The table below holds the formation energy, density and mean nearest-neighbour distance of 12 crystals that contain sulfur, obtained from PET-OMAD-S calculations performed in UPET 0.3.1.

| crystal | structure | formation energy (eV/atom) | density (g/cm³) | mean nearest-neighbour distance (Å) |
|---|---|---|---|---|
| CdPb2Te2S | P-3m1 | -0.3890 | 7.9 | 2.98 |
| Zn3Cd2Hg3S8 | P3m1 | -0.5084 | 5.8 | 2.41 |
| Ge3Sn3Te3SeS2 | Cm | -0.2595 | 6.0 | 2.80 |
| ZrHfS4 | P2_1/c | -1.4996 | 5.1 | 2.49 |
| HgS | R3m | -0.1894 | 7.6 | 2.54 |
| Cd4Te3S | P-43m | -0.4185 | 5.7 | 2.66 |
| CuSbS2 | Pnma | -0.2959 | 5.2 | 2.32 |
| NaGaS2 | I-42d | -0.9652 | 2.9 | 2.40 |
| La3SeS2 | Immm | -1.9994 | 6.1 | 2.90 |
| KSbS2 | C2/c | -0.7477 | 3.3 | 2.62 |
| Hf2SN2 | P6_3/mmc | -1.9031 | 10.0 | 2.23 |
| Nb3Cu2TeS6 | Amm2 | -0.8613 | 5.5 | 2.37 |

No consistent trend connects the mean nearest-neighbour distance with the formation energy here. HgS has the highest formation energy in the table at -0.1894 eV/atom, while La3SeS2 has the lowest at -1.9994 eV/atom.